This table holds calculated values of the elastic constant C11, volume per atom and density for 17 crystals of two elements. The calculations were done in the chgnet package at the CHGNet 0.3.0 level. We should keep in mind that the mean atomic mass comes from the formula alone, not from the calculations.

| crystal | structure | mean atomic mass (u) | C11 (GPa) | volume per atom (Å³) | density (g/cm³) |
|---|---|---|---|---|---|
| Al2O3 | R-3 | 20.39 | 371 | 9.208 | 3.678 |
| TaN | WC type | 97.48 | 373 | 10.915 | 14.829 |
| GeSn | zinc blende | 95.67 | 36 | 30.433 | 5.220 |
| PtRu2 | CdI2 type | 132.41 | 371 | 14.595 | 15.065 |
| RhRu2 | CdI2 type | 101.68 | 392 | 14.092 | 11.982 |
| RuSi | P2_13 | 64.58 | 116 | 13.131 | 8.166 |
| Ta3Mo | P4/mmm | 159.70 | 230 | 17.616 | 15.054 |
| MgS | zinc blende | 28.18 | 43 | 23.052 | 2.030 |
| TiO2 | rutile | 26.62 | 247 | 10.693 | 4.134 |
| ScGa | CsCl type | 57.34 | 69 | 18.774 | 5.072 |
| Na3Sb | P6_3/mmc | 47.68 | 16 | 30.369 | 2.607 |
| GaSn2 | fluorite | 102.38 | 36 | 27.493 | 6.184 |
| Ag2Se | Pn-3m | 98.24 | 42 | 31.581 | 5.165 |
| AlPt | CsCl type | 111.03 | 168 | 14.756 | 12.495 |
| LuIn3 | Cu3Au type | 129.86 | 63 | 24.465 | 8.814 |
| WN | wurtzite | 98.92 | 307 | 11.890 | 13.816 |
| InPt3 | Cu3Au type | 175.01 | 198 | 16.617 | 17.490 |

Among these crystals, RhRu2 has the highest elastic constant C11, at 392 GPa, and Na3Sb the lowest elastic constant C11, at 16 GPa. There is a general tendency for the volume per atom to be smaller in crystals whose elastic constant C11 is higher. Compare RhRu2 with TiO2. Although the elastic constant C11 of RhRu2 (392 GPa) is higher than that of TiO2 (247 GPa), the volume per atom of RhRu2 (14.092 Å³) is larger than that of TiO2 (10.693 Å³). If we separate out the 3 crystals that contain ruthenium, their elastic constant C11 averages 293 GPa. For the rest, the average is 157 GPa.